Computed maximum shift of a host atom, gap between filled and empty levels and defect formation energy of point defects in crystals that contain sulfur

Listed below are 7 point defects in crystals that contain sulfur. For each, the maximum shift of a host atom, gap between filled and empty levels and defect formation energy were calculated with vdW-DF-cx, using SIESTA.

| crystal | crystal structure | defect | max. shift of a host atom (Å) | gap between filled and empty levels (eV) | defect formation energy (eV) |
|---|---|---|---|---|---|
| MgCdS2 | R-3m | O interstitial, cell of 29 atoms | 0.7 | 1.6 | -0.96 |
| CdZnS2 | P3m1 | Cd-on-Zn antisite (site 2 of 2), cell of 32 atoms | 0.1 | 1.4 | 0.22 |
| ZrHfS4 | P-3m1 | Hf vacancy, +1.5% biaxial strain in the (0001) plane, cell of 23 atoms | 1.8 | 0.7 | 7.48 |
| Cd2HgSeS2 | P3m1 | Se-on-Hg antisite, +1.6% biaxial strain in the (0001) plane, cell of 24 atoms | 0.2 | 0.3 | 1.81 |
| W3MoS8 | Imm2 | S vacancy (site 4 of 4), cell of 23 atoms | 0.0 | 0.2 | 3.55 |
| BiSb3Te4S2 | Cm | Te-on-S antisite (3-fold site), cell of 30 atoms | 0.1 | 0.1 | 0.42 |
| Hf2Se3S | P3m1 | Se-on-S antisite, −2% biaxial strain in the (0001) plane, cell of 24 atoms | 0.0 | 0.0 | 0.78 |

The largest value of the gap between filled and empty levels is 1.6 eV, for the O interstitial in MgCdS2. The smallest is 0.0 eV, for the Se-on-S antisite in Hf2Se3S. In most cases, the crystal with the larger maximum shift of a host atom also has the larger gap between filled and empty levels. Some pairs break this pattern. The Se-on-Hg antisite in Cd2HgSeS2 and the Cd-on-Zn antisite in CdZnS2 go against this tendency. The Se-on-Hg antisite in Cd2HgSeS2 has the larger maximum shift of a host atom of the two (0.2 Å against 0.1 Å). Yet its gap between filled and empty levels is smaller (0.3 eV against 1.4 eV).

The defects carry no charge. Atoms are exchanged with the pure elements in the energy calculation.